Here are the density and volume per atom of 6 crystals of the NiAs type that contain tellurium, as obtained from HSE06 calculations with the unnamed plane-wave code. The mean atomic mass is given by the composition, so it does not come out of the calculations.

```
crystal	density (g/cm³)	volume per atom (Å³)	mean atomic mass (u)
CaTe	4.25	32.8	84
CdTe	7.02	28.4	120
MgTe	4.83	26.1	76
ZnTe	6.73	23.8	96
ZrTe	7.72	23.5	109
NbTe	8.70	21.0	110
```

The extremes of the volume per atom are CaTe at 32.8 Å³ and NbTe at 21.0 Å³. There is a tendency for the density to be lower where the volume per atom is larger. The trend breaks for CdTe and MgTe. Although CdTe has the larger volume per atom of the two (28.4 Å³ and 26.1 Å³), its density is higher, at 7.02 g/cm³ against 4.83 g/cm³. The mean atomic mass explains why CdTe ends up denser than MgTe despite its larger volume per atom: 120 u versus 76 u. With density equal to mean atomic mass over volume per atom, the heavier atoms decide the comparison.